**Calculated band gap, surface energy and electron affinity of films with (100) faces**

The table below lists the band gap, surface energy and electron affinity of 12 films with (100) faces, calculated with PBEsol in VASP.

| crystal | crystal structure | film | band gap (eV) | surface energy (J/m²) | electron affinity (eV) |
|---|---|---|---|---|---|
| SiO2(100) | P4_12_12 | 10.0 Å | 2.222 | 2.1 | 5.3 |
| YSc4N5(100) | I4/m | 3.6 Å | 0.998 | 1.7 | 2.5 |
| LiLaSb2(100) | P4/nmm | 6.5 Å | 0.454 | 1.0 | 2.9 |
| Zn2GeSnAs4(100) | I-4 | 8.6 Å | 0.231 | 0.8 | 4.7 |
| MgF2(100) | rutile | 6.9 Å | 6.446 | 0.8 | 3.0 |
| GaIn2P3(100) | Imm2 | 8.1 Å | 1.236 | 0.7 | 4.0 |
| AlInAg2Se4(100) | I-4 | 9.0 Å | 0.638 | 0.6 | 5.1 |
| Ba2PbAs2(100) | Cmc2_1 | 8.9 Å | 0.783 | 0.6 | 2.3 |
| KMgBi(100) | P4/nmm | 12.2 Å | 0.407 | 0.4 | 3.2 |
| Ag2Se(100) | Cmcm | 6.9 Å | 1.125 | 0.4 | 4.1 |
| MgCd4Se5(100) | I-4m2 | 8.6 Å | 1.542 | 0.4 | 4.3 |
| ZnCl2(100) | Pna2_1 | 6.4 Å | 4.397 | 0.1 | 3.0 |

No clear trend connects the electron affinity with the band gap among these crystals. The electron affinity ranges from 2.3 eV for Ba2PbAs2(100) to 5.3 eV for SiO2(100).